Calculations with MACE-MPA-0 in MACE 0.3.16 supplied the mean nearest-neighbour distance and surface energy shown here for 11 films that contain tin.

| crystal | crystal structure | film | mean nearest-neighbour distance (Å) | surface energy (J/m²) |
|---|---|---|---|---|
| LaAu2Sn(110) | Heusler | 10.3 Å | 3.031 | 0.69 |
| Sn3Te2S(10-10) | P-3m1 | 11.2 Å | 2.927 | 0.23 |
| AuSn(10-10) | NiAs type | 7.6 Å | 2.825 | 0.48 |
| AuSn4(001) | Ccce | 9.7 Å | 2.817 | 0.39 |
| SnPbTeS(11-20) | R3m | 4.4 Å | 2.755 | 0.12 |
| GeSnTeSe(11-20) | R3m | 14.9 Å | 2.753 | 0.27 |
| CaZrCu2Sn2(11-20) | R3m | 6.7 Å | 2.698 | 1.06 |
| CuAuSn2(010) | Imm2 | 16.0 Å | 2.678 | 0.76 |
| Cd2Ni3Sn2(001) | C2/m | 9.8 Å | 2.572 | 0.79 |
| TaSnS2(11-20) | P6_3/mmc | 4.9 Å | 2.510 | 1.05 |
| MgSnO3(0001) | R-3 | 4.8 Å | 1.956 | 0.95 |

Values of mean nearest-neighbour distance range from 1.956 Å for MgSnO3(0001) up to 3.031 Å for LaAu2Sn(110). Sorting by surface energy shows a tendency: the higher the surface energy, the smaller the mean nearest-neighbour distance, with some departures. For LaAu2Sn(110) (surface energy 0.69 J/m², mean nearest-neighbour distance 3.031 Å) and SnPbTeS(11-20) (surface energy 0.12 J/m², mean nearest-neighbour distance 2.755 Å), the tendency fails: the higher surface energy belongs to LaAu2Sn(110), yet its mean nearest-neighbour distance is larger.